# Calculated elastic constant C11, bulk modulus, volume per atom and shear modulus of crystals that contain palladium

For 15 crystals that contain palladium, the elastic constant C11, bulk modulus, volume per atom and shear modulus were calculated with PET-OMat-S, using UPET, and are collected in the table that follows.

\begin{tabular}{lrrrrr}
\hline
crystal & structure & C11 (GPa) & bulk modulus (GPa) & volume per atom (Å³) & shear modulus (GPa) \\
\hline
Co6NiPdSi8 & R3 & 338 & 208.6 & 11.313 & 93.2 \\
Fe4Ni2PdPt & P4/mmm & 211 & 161.5 & 12.562 & 85.8 \\
Fe4Pd & I4/mmm & 213 & 169.2 & 12.646 & 47.4 \\
CoPdSi & P-62m & 271 & 189.3 & 12.678 & 74.1 \\
MnFe3Co2Pd2 & P4mm & 235 & 163.0 & 12.903 & 68.0 \\
Ni2PdPt & I4/mmm & 273 & 195.2 & 13.236 & 76.1 \\
Mn2CoPd & P4/mmm & 201 & 152.1 & 13.472 & 65.0 \\
NiPd2IrGe2 & P4/nmm & 189 & 159.4 & 15.022 & 31.9 \\
MnPd2Sn & Heusler & 125 & 121.0 & 16.555 & 23.3 \\
PdPtGe & I-4m2 & 195 & 155.0 & 17.003 & 38.9 \\
ZrInAuPd & P4mm & 123 & 88.7 & 19.804 & 21.2 \\
In4CuPd & P4/mmm & 90 & 62.3 & 22.205 & 21.5 \\
InAu2PdSb & P3m1 & 88 & 78.5 & 22.389 & 10.4 \\
LaPdSb2 & P4/nmm & 103 & 61.6 & 25.997 & 24.9 \\
PdPt3Bi8 & R-3 & 89 & 67.8 & 26.600 & 16.8 \\
\hline
\end{tabular}

The highest elastic constant C11 in the table belongs to Co6NiPdSi8 (338 GPa), the lowest to InAu2PdSb (88 GPa). In most cases, the crystals whose elastic constant C11 is higher are also those whose bulk modulus is higher.

The tendency does not hold in every case. Compare LaPdSb2 and InAu2PdSb: the former has the higher elastic constant C11 (103 GPa against 88 GPa), but its bulk modulus is lower (61.6 GPa against 78.5 GPa). Averaged over the 4 crystals that contain cobalt, the elastic constant C11 is 261 GPa. For the remaining crystals the mean is 154 GPa. Calculations of this kind leave open whether every one of these crystals can be made, and some of them exist only on paper.